Calculations with mBJ in VASP give the band gaps of the 19 crystals of two elements collected in the table. The calculations use structures that had previously been relaxed with r2SCAN. The mean atomic mass is not a result of the calculations. It follows directly from the chemical formula.

```
crystal     structure  mean atomic mass (u)  band gap (eV)
SiO2           C222_1                  20.0           8.99
SiO2           P3_221                  20.0           8.56
Al2O3            C2/m                  20.4           6.61
HfO2         P4_2/nmc                  70.2           6.41
HfO2           Pca2_1                  70.2           6.10
HfO2           P2_1/c                  70.2           5.71
K2S      antifluorite                  36.8           4.98
MgSe         wurtzite                  51.6           4.05
Ta2O5            Cmmm                  63.1           3.58
MgTe              R3m                  76.0           3.51
MgSe        rock salt                  51.6           2.76
CdSe      zinc blende                  95.7           1.91
CdTe         wurtzite                 120.0           1.76
WO3         ReO3 type                  58.0           1.58
InN          wurtzite                  64.4           0.82
GaSb      zinc blende                  95.7           0.81
InSb      zinc blende                 118.3           0.30
Mg2Pb    antifluorite                  85.3           0.20
TlTe           I4/mcm                 166.0           0.00
```

Looking down the column for band gap, we find the largest value for SiO2 (C222_1) (8.99 eV) and the smallest for TlTe (0.00 eV). Crystals with a larger band gap mostly have a lower mean atomic mass. Not every pair fits, however. For HfO2 (P4_2/nmc) and MgSe (rock salt) the band gap is 6.41 eV and 2.76 eV, and the mean atomic mass is 70.2 u and 51.6 u, so the larger band gap here goes with the higher mean atomic mass. Likewise, HfO2 (Pca2_1) and WO3 do not follow the pattern. The band gap of HfO2 (Pca2_1) is larger than that of WO3 (6.10 eV and 1.58 eV respectively), whereas its mean atomic mass is higher (70.2 u against 58.0 u). If we separate the 8 crystals that contain oxygen from the rest, we find a mean band gap of 5.94 eV for them and of 1.92 eV for the others.